Calculated linear thermal expansion coefficient at 300 K, entropy at 298 K, elastic constant C11 and Grüneisen parameter of crystals of space group P3m1

Using PBEsol in VASP 6.6.1, we calculate the linear thermal expansion coefficient at 300 K, entropy at 298 K, elastic constant C11 and Grüneisen parameter for each of 9 crystals of space group P3m1. The table shows the values.

```
crystal     linear thermal expansion at 300 K (×10⁻⁶/K)  entropy at 298 K (J/(K·mol of atoms))  C11 (GPa)  Grüneisen parameter at 300 K
In2AsP                                             4.51                                   36.0     101.55                         0.567
ScGaInN3                                          10.62                                   20.4     380.51                         2.142
AlIn2P3                                            3.70                                   28.7     127.05                         0.519
Cd2HgTeS2                                          3.83                                   42.9      76.14                         0.422
AlInP2                                             3.35                                   27.0     128.41                         0.480
YScN2                                              5.63                                   18.6     193.88                         1.106
Zn2HgTeSe2                                         6.08                                   42.6      84.59                         0.652
AlB3P4                                             0.79                                   15.2     231.27                         0.141
Ga2BAs3                                            6.00                                   28.1     150.23                         0.792
```

ScGaInN3 has the highest elastic constant C11 in the table, 380.51 GPa, and Cd2HgTeS2 has the lowest elastic constant C11, 76.14 GPa. Sorting the rows by entropy at 298 K shows that the elastic constant C11 mostly drops along the way, so a higher entropy at 298 K tends to mean a lower elastic constant C11. ScGaInN3 and YScN2 go against this tendency: ScGaInN3 has the higher entropy at 298 K (20.4 J/(K·mol of atoms) against 18.6 J/(K·mol of atoms)), yet its elastic constant C11 is higher, 380.51 GPa against 193.88 GPa.

Whether all of these crystals can be made lies outside what such calculations show, and some are known only on paper.